The effective hole mass and band gap of 13 crystals of four elements were calculated with SCAN in VASP 6.6.1 and are listed below. Structures: relaxed with r2SCAN before these calculations.

```
crystal,structure,hole mass (mₑ),band gap (eV)
AlIn5As3P3,P3m1,0.1,0.646
Cd3TeSeS,Cm,0.3,0.842
Ca4BiAsO,Cmcm,0.3,1.246
AlGa2InP4,Amm2,0.3,1.594
NaCuH2S2,Pm,0.7,1.910
AlGa2InO6,Cm,1.5,2.590
Mg7Te5SeS,Cm,0.7,2.651
ZrHfGe2O6,Amm2,0.8,2.777
Si2GeSnO8,P3m1,2.2,3.233
Hf3Si6Ge3N16,P1,2.2,3.363
MgHfAl2O6,R32,0.8,4.341
HfSi2GeO8,P3m1,2.0,4.727
LaScB2O6,R-3,1.9,5.323
```

Average effective hole mass of the 3 crystals that contain silicon: 2.1 mₑ. Of the others: 0.7 mₑ. Effective hole mass and band gap mostly rise together: a larger effective hole mass usually means a larger band gap. This does not hold for Si2GeSnO8 and LaScB2O6. The effective hole mass of Si2GeSnO8, 2.2 mₑ, exceeds the 1.9 mₑ of LaScB2O6, but the band gap of Si2GeSnO8 is smaller: 3.233 eV against 5.323 eV.